**Change in volume per atom, distance to the site's neighbours and gap between filled and empty levels in a set of germanium-doped crystals that contain sulfur**

Here are 8 germanium-doped crystals that contain sulfur. The columns show change in volume per atom, distance to the site's neighbours and gap between filled and empty levels. These are calculated values. The method is r2SCAN+D3(BJ)-ATM, and the program is the unnamed code.

| crystal | crystal structure | defect | change in volume (%) | mean distance to neighbours (Å) | gap between filled and empty levels (eV) |
|---|---|---|---|---|---|
| SrCu2SiS4 | I-42m | Ge-doped, cell of 32 atoms | 0.83 | 2.206 | 1.4 |
| SiS2 | P2_1/c | Ge-doped, cell of 36 atoms | 0.58 | 2.222 | 3.3 |
| ZnCu2SiS4 | Pmn2_1 | Ge-doped, cell of 32 atoms | 0.86 | 2.236 | 1.5 |
| ZnS | R3m | Ge-doped, cell of 40 atoms | 0.80 | 2.426 | 0.0 |
| BiAs2S4 | P1 | Ge-doped, cell of 28 atoms | -0.70 | 2.468 | 0.0 |
| GaS | P6_3/mmc | Ge-doped, cell of 32 atoms | -0.13 | 2.322 | 0.3 |
| Al4Se3S | P3m1 | Ge-doped, cell of 32 atoms | -0.34 | 2.500 | 0.0 |
| InS | Pnnm | Ge-doped, cell of 32 atoms | -1.31 | 2.525 | 0.0 |

There is an inverse trend here. Where the gap between filled and empty levels is larger, the distance to the site's neighbours is mostly smaller. Ge-doped SiS2 and Ge-doped SrCu2SiS4 break this trend. Ge-doped SiS2 has the larger gap between filled and empty levels of the two, 3.3 eV against 1.4 eV. Yet its distance to the site's neighbours is larger: 2.222 Å against 2.206 Å. The mean distance to the site's neighbours is 2.221 Å for the 3 crystals that contain silicon. It is 2.448 Å for the remaining ones. Among these crystals, Ge-doped InS has the largest distance to the site's neighbours. Ge-doped SrCu2SiS4 has the smallest one.